## Films that contain indium: surface energy and mean nearest-neighbour distance from calculation

Each of the 18 films that contain indium in this table has its surface energy and mean nearest-neighbour distance from a PET-OMAD-S calculation run in UPET.

| crystal | crystal structure | film | surface energy (J/m²) | mean nearest-neighbour distance (Å) |
|---|---|---|---|---|
| InI(001) | Cmcm | 9.4 Å | 0.2 | 3.1676 |
| AlIn2P3(010) | Cc | 7.0 Å | 0.7 | 2.3999 |
| Y2ScInN4(11-20) | R-3m | 8.5 Å | 2.2 | 2.2113 |
| AlInBiAs(11-20) | R3m | 6.7 Å | 0.5 | 2.5714 |
| InBi(11-20) | NiAs type | 6.5 Å | 0.4 | 2.9552 |
| AlGaIn4As6(010) | Cm | 18.9 Å | 0.5 | 2.5208 |
| Al2GaIn2P5(010) | Cm | 4.0 Å | 0.7 | 2.3373 |
| InN(110) | zinc blende | 14.3 Å | 1.5 | 2.1309 |
| ScInO3(001) | C2/m | 6.6 Å | 0.8 | 2.0937 |
| KGa2In2(100) | I4/mmm | 4.6 Å | 0.5 | 2.7948 |
| In2S3(10-10) | R-3c | 3.8 Å | 0.2 | 2.4708 |
| InCuTeS(11-20) | R3m | 4.2 Å | 0.3 | 2.3739 |
| In3AsP2(100) | I-4m2 | 8.4 Å | 0.6 | 2.5436 |
| LiInSe2(010) | Pna2_1 | 4.2 Å | 0.4 | 2.4847 |
| Al3InBi3As(010) | Cm | 8.9 Å | 0.4 | 2.6287 |
| AlGa3InP5(11-20) | R3m | 5.9 Å | 0.9 | 2.3528 |
| InAlN2(110) | I-42d | 8.3 Å | 1.9 | 1.9169 |
| Sc2InN3(10-10) | P-3m1 | 5.6 Å | 2.8 | 2.0438 |

Averaged over the 4 crystals that contain nitrogen, the surface energy comes to 2.1 J/m². For the others it is 0.5 J/m². Sorting the table by mean nearest-neighbour distance reveals a broad trend: crystals with a larger mean nearest-neighbour distance mostly have a lower surface energy. One pair that goes against it is KGa2In2(100) and In2S3(10-10). Although KGa2In2(100) has the larger mean nearest-neighbour distance, 2.7948 Å compared with 2.4708 Å, its surface energy of 0.5 J/m² is higher than the 0.2 J/m² of In2S3(10-10).